A look at the effective hole mass, maximum zone-centre phonon frequency without LO shift and density of crystals that contain selenium

Here are 8 crystals that contain selenium, each with its effective hole mass, maximum zone-centre phonon frequency without LO shift and density. None of these numbers is measured. They come from PBEsol calculations that I ran in VASP 6.6.1.

| crystal | structure | hole mass (mₑ) | max. phonon at Γ, no LO shift (cm⁻¹) | density (g/cm³) |
|---|---|---|---|---|
| LiSbSe2 | P3m1 | 0.1 | 220 | 4.2 |
| LaTlSe2 | R-3m | 0.3 | 153 | 6.8 |
| In4TeSeS2 | Pm | 0.4 | 288 | 5.8 |
| InTlSe2 | I4/mcm | 0.4 | 227 | 7.3 |
| NaGaSe2 | R-3m | 0.5 | 237 | 4.9 |
| Be4CdSe2S3 | R3m | 0.6 | 636 | 3.9 |
| CsAuSe | Cmcm | 0.8 | 234 | 6.4 |
| VTl3Se4 | I-43m | 0.8 | 374 | 7.2 |

I see a general tendency for the effective hole mass to be larger when the maximum zone-centre phonon frequency without LO shift is higher. It is a tendency, not a law. The tendency does not hold for In4TeSeS2 compared with CsAuSe. Although the maximum zone-centre phonon frequency without LO shift of In4TeSeS2 is higher (288 cm⁻¹ against 234 cm⁻¹), its effective hole mass, 0.4 mₑ, is smaller than the 0.8 mₑ of CsAuSe. NaGaSe2 and CsAuSe have almost the same maximum zone-centre phonon frequency without LO shift, 237 cm⁻¹ and 234 cm⁻¹, but clearly different effective hole masses: 0.5 mₑ and 0.8 mₑ.